**Computed defect formation energy, outward shift of the neighbours and maximum shift of a host atom for point defects in crystals that contain gallium**

Here we collect defect formation energy, outward shift of the neighbours and maximum shift of a host atom of 17 point defects in crystals that contain gallium, each value calculated with PET-OMat-S+D3(BJ) using UPET.

| crystal | crystal structure | defect | defect formation energy (eV) | mean outward shift of neighbours (Å) | max. shift of a host atom (Å) |
|---|---|---|---|---|---|
| Ga3InSe4 | P3m1 | Ga vacancy (site 3 of 3), cell of 31 atoms | 2.326 | -0.44 | 0.9 |
| GaAlP2 | R3m | Ga-on-P antisite (next to 3 Al and 1 Ga), cell of 28 atoms | 3.392 | 0.12 | 0.1 |
| Al2Ga4P3N3 | P3m1 | P-on-Ga antisite (site 2 of 4), cell of 36 atoms | 0.795 | 0.14 | 0.7 |
| Sc3GaO6 | R-3 | Sc vacancy (site 1 of 2), cell of 39 atoms | 13.930 | 0.11 | 0.5 |
| AlGaIn2O6 | P-6m2 | Ga-on-In antisite, cell of 30 atoms | -0.334 | -0.13 | 0.1 |
| Al3Ga3AsP5 | P3m1 | P vacancy (site 5 of 5), cell of 35 atoms | 3.336 | -0.23 | 0.2 |
| AlGa3In4N8 | P-4 | Ga vacancy (site 2 of 2), cell of 31 atoms | 6.907 | 0.29 | 0.3 |
| KGa3 | I-4m2 | K vacancy (19-fold site), cell of 23 atoms | 1.042 | -0.09 | 1.3 |
| Y6AlGaC2 | Fm-3m | Ga-on-Y antisite, cell of 30 atoms | 1.528 | -0.11 | 0.2 |
| AlGaInP3 | Cm | P vacancy (next to 1 Al, 1 Ga and 2 In), cell of 35 atoms | 2.533 | -0.13 | 0.4 |
| GaAs | wurtzite | Ga-on-As antisite, cell of 36 atoms | 2.474 | -0.02 | 0.0 |
| Ga5InP6 | P3m1 | In-on-P antisite (site 5 of 6), cell of 36 atoms | 2.909 | 0.21 | 0.2 |
| GaCuTe2 | I-42d | Te-on-Cu antisite, cell of 32 atoms | 2.003 | 0.28 | 1.3 |
| Ga6Te2Se3S | – | Se vacancy (site 2 of 2), sheet, cell of 35 atoms | 2.784 | -0.24 | 0.3 |
| Ga4Te2SeS | P3m1 | Se vacancy (site 1 of 2), cell of 47 atoms | 2.967 | -0.36 | 0.4 |
| Ga2In2TeSe3 | Cm | In-on-Ga antisite (next to 1 Ga and 3 Se), +1% biaxial strain in the (100) plane, cell of 32 atoms | -0.033 | 0.16 | 0.2 |
| CsGaS2 | C2/c | Ga vacancy, cell of 31 atoms | 3.869 | -0.13 | 1.0 |

Comparing the outward shift of the neighbours with the maximum shift of a host atom across the table reveals no clear pattern. The outward shift of the neighbours spans from -0.44 Å for the Ga vacancy in Ga3InSe4 to 0.29 Å for the Ga vacancy in AlGa3In4N8. Among these crystals, 3 contain sulfur. Their outward shift of the neighbours averages -0.24 Å, while the rest average 0.01 Å.

Defect energies refer to neutral defects, with atoms exchanged with the pure elements.